### Results for films that contain hydrogen: electron affinity, ionisation energy and band gap

Listed below are the electron affinity, ionisation energy and band gap of 10 films that contain hydrogen, as calculated with PBEsol in Quantum ESPRESSO.

```json
[
  {"crystal": "Ge4H(111)", "crystal structure": "–", "film": "13 Å, H-capped, H at the surface", "electron affinity (eV)": 4.084, "ionisation energy (eV)": 4.395, "band gap (eV)": 0.3},
  {"crystal": "Si3GeH(010)", "crystal structure": "–", "film": "13 Å, H-capped, H at the surface", "electron affinity (eV)": 3.897, "ionisation energy (eV)": 4.403, "band gap (eV)": 0.5},
  {"crystal": "Sr10H2N5F3(001)", "crystal structure": "–", "film": "13 Å, H at the surface", "electron affinity (eV)": 1.329, "ionisation energy (eV)": 2.648, "band gap (eV)": 1.3},
  {"crystal": "KH(110)", "crystal structure": "rock salt", "film": "7.9 Å", "electron affinity (eV)": 0.873, "ionisation energy (eV)": 3.401, "band gap (eV)": 2.5},
  {"crystal": "Rb4HCl3(110)", "crystal structure": "P4/mmm", "film": "9.7 Å", "electron affinity (eV)": 0.947, "ionisation energy (eV)": 3.862, "band gap (eV)": 2.9},
  {"crystal": "LiHC2O2(010)", "crystal structure": "P-1", "film": "9.4 Å", "electron affinity (eV)": 3.321, "ionisation energy (eV)": 6.272, "band gap (eV)": 3.0},
  {"crystal": "KHS(010)", "crystal structure": "P2_1/m", "film": "12.2 Å", "electron affinity (eV)": 1.775, "ionisation energy (eV)": 4.914, "band gap (eV)": 3.1},
  {"crystal": "Rb2CaH3Cl(001)", "crystal structure": "–", "film": "15 Å, Cl at the surface", "electron affinity (eV)": 1.753, "ionisation energy (eV)": 5.116, "band gap (eV)": 3.4},
  {"crystal": "Rb2CaH3Br(001)", "crystal structure": "–", "film": "15 Å, Br at the surface", "electron affinity (eV)": 2.409, "ionisation energy (eV)": 5.795, "band gap (eV)": 3.4},
  {"crystal": "Sr3H2F4(111)", "crystal structure": "–", "film": "10 Å, H at the surface", "electron affinity (eV)": 1.211, "ionisation energy (eV)": 5.579, "band gap (eV)": 4.4}
]
```

Looking at the ionisation energy column, the values range from 2.648 eV for Sr10H2N5F3(001) up to 6.272 eV for LiHC2O2(010). Crystals with a larger band gap mostly have a higher ionisation energy as well. An exception: Rb2CaH3Cl(001) has a band gap of 3.4 eV and LiHC2O2(010) one of 3.0 eV, so the band gap of Rb2CaH3Cl(001) is larger. Even so, the ionisation energy of Rb2CaH3Cl(001) (5.116 eV) is lower than that of LiHC2O2(010) (6.272 eV).